### A table of shear modulus, longitudinal speed of sound and mean nearest-neighbour distance for crystals that contain potassium

What follows is a table of 10 crystals that contain potassium together with their shear modulus, longitudinal speed of sound and mean nearest-neighbour distance. The values are not measured but calculated, using PET-MAD-S 1.6 as implemented in UPET. It should be kept in mind that such calculations say nothing about whether every one of these crystals can be made. Some exist only on paper.

| crystal | shear modulus (GPa) | longitudinal speed of sound (km/s) | mean nearest-neighbour distance (Å) |
|---|---|---|---|
| Rb2K2ZnP2 (R3m) | 8.1 | 3.408 | 2.874 |
| KAsTe2 (P4/mbm) | 8.4 | 2.495 | 2.993 |
| Rb2K2Se3S3 (Cm) | 8.7 | 2.991 | 2.665 |
| CsK3Se6 (Cm) | 9.1 | 2.765 | 2.789 |
| K2SeS2 (Cmc2_1) | 11.7 | 3.648 | 2.648 |
| Cs3KF4 (Pm-3m) | 12.0 | 3.156 | 2.946 |
| CsK3F4 (Pm-3m) | 17.2 | 4.191 | 2.776 |
| RbKCu6S4 (Cm) | 21.8 | 3.968 | 2.435 |
| K2AlF5 (P4/mmm) | 22.5 | 5.050 | 2.047 |
| K2MgZnF6 (Fm-3m) | 45.5 | 6.264 | 2.157 |

Among these crystals the mean nearest-neighbour distance is largest for KAsTe2, at 2.993 Å, and smallest for K2AlF5, at 2.047 Å. Comparing the mean nearest-neighbour distance with the longitudinal speed of sound, one finds that a larger mean nearest-neighbour distance goes with a lower longitudinal speed of sound in most of the table. The tendency does not hold everywhere. Compared with Rb2K2Se3S3, Rb2K2ZnP2 has the larger mean nearest-neighbour distance (2.874 Å against 2.665 Å) but a longitudinal speed of sound that is higher, 3.408 km/s against 2.991 km/s. Another departure occurs between Cs3KF4 and CsK3Se6. Here Cs3KF4 combines the larger mean nearest-neighbour distance, 2.946 Å as against 2.789 Å, with a longitudinal speed of sound of 3.156 km/s that is higher than that of CsK3Se6 (2.765 km/s).